### The density of states near the Fermi level and density of crystals that contain silicon

Calculations with PBEsol in GPAW provide the density of states near the Fermi level and density of the 8 crystals that contain silicon gathered in the table below.

```
crystal            DOS within 0.2 eV of the Fermi level (states/eV per atom)  density (g/cm³)
TaPtSi2 (Pmn2_1)                                                         0.7            11.48
ZnRu2Si (P4/mmm)                                                         0.9             9.61
CrRu2Si (Heusler)                                                        0.4             9.31
NiPdSi2 (P4mm)                                                           0.3             7.20
ZrNbV2Si4 (Pmm2)                                                         0.7             5.56
ZnCuSi2 (Pmn2_1)                                                         0.4             5.25
BaSrSi4 (I-4m2)                                                          0.3             3.98
Si2C (P-3m1)                                                             0.2             2.52
```

The density broadly follows the density of states near the Fermi level, so that crystals whose density of states near the Fermi level is higher tend to have a density that is higher too. A departure from this tendency is seen for ZrNbV2Si4 and CrRu2Si. Of the two, ZrNbV2Si4 has the higher density of states near the Fermi level, 0.7 states/eV per atom compared with 0.4 states/eV per atom, whereas its density, 5.56 g/cm³, is lower than the 9.31 g/cm³ of CrRu2Si. The densities of states near the Fermi level range from 0.2 states/eV per atom for Si2C up to 0.9 states/eV per atom for ZnRu2Si.